The table lists the band gaps of 10 crystals of space group C2 that contain oxygen, calculated with PW91 in GPAW 26.7.0. Before the calculations, the structures were relaxed using PBEsol. The mean atomic mass is not a calculated result but follows from the formula.

```
crystal    band gap (eV)  mean atomic mass (u)
Hf3GeO8             4.76                  61.3
LiCu4BiO4           0.79                  53.4
Y2TaNbO8            3.65                  48.3
ZrTi2O6             3.80                  31.4
ZrSiO4              4.98                  30.6
V2MnNiO7            0.00                  29.8
V2MnCrO7            0.00                  29.2
YScSi2O7            4.77                  27.5
TiSiO4              3.77                  23.3
CO2                 7.55                  14.7
```

With band gap values of 4.76 eV and 4.77 eV, Hf3GeO8 and YScSi2O7 are nearly matched, while their mean atomic mass values of 61.3 u and 27.5 u are not. The mean atomic mass does not follow the band gap in any clear way here.

Band gaps from PW91 typically fall short of measured values.